None of the values in this table are measured. The formation energy, density and volume per atom of these 16 crystals that contain arsenic come from PET-OMat-S+D3(BJ) calculations carried out in UPET. The mean atomic mass follows from the formula of each crystal and was not calculated.

\begin{tabular}{lrrrr}
\hline
crystal & formation energy (eV/atom) & density (g/cm³) & mean atomic mass (u) & volume per atom (Å³) \\
\hline
In2SbAs (Pmn2\_1) & -0.09 & 5.6 & 106.58 & 31.68 \\
SbAsTe2S (R3m) & -0.14 & 6.0 & 96.79 & 26.66 \\
In3AsP2 (Cc) & -0.18 & 5.0 & 80.22 & 26.52 \\
GeAsSe (Pnna) & -0.12 & 5.0 & 75.51 & 25.27 \\
Al3Ga3Sb3As2P (P31m) & -0.20 & 4.6 & 69.68 & 25.20 \\
SbAsSe3 (Pnma) & -0.18 & 5.7 & 86.72 & 25.07 \\
SrAgAs (P6\_3/mmc) & -0.78 & 6.2 & 90.14 & 24.18 \\
Al3Ga2InAs6 (Pm) & -0.32 & 4.6 & 65.40 & 23.68 \\
As2Se3 (Pnma) & -0.10 & 5.4 & 77.35 & 23.67 \\
Al2In2AsP3 (Pm) & -0.32 & 4.0 & 56.43 & 23.41 \\
AlGaIn2AsP3 (Cm) & -0.30 & 4.4 & 61.77 & 23.39 \\
Cu2Ag4AsPSe8 (C2) & -0.04 & 5.8 & 81.01 & 23.33 \\
Al2GaInAsP3 (Pm) & -0.39 & 3.8 & 50.79 & 22.07 \\
Ca6SbAsN2 (Fm-3m) & -1.21 & 3.6 & 46.52 & 21.52 \\
Al2GaAsP2 (P3m1) & -0.47 & 3.4 & 43.43 & 21.05 \\
AlGaIn2AsN3 (Amm2) & -0.16 & 5.7 & 55.41 & 16.01 \\
\hline
\end{tabular}

A larger volume per atom usually goes with a higher mean atomic mass in this table. This is a tendency, and it has exceptions. Al3Ga3Sb3As2P and Cu2Ag4AsPSe8 run against this: Al3Ga3Sb3As2P has the larger volume per atom (25.20 Å³ against 23.33 Å³), yet its mean atomic mass is lower (69.68 u against 81.01 u). Of all the crystals listed, In2SbAs has the largest volume per atom (31.68 Å³) and AlGaIn2AsN3 the smallest (16.01 Å³). The mean volume per atom is 21.90 Å³ for the 6 crystals that contain gallium and 25.13 Å³ for all the others.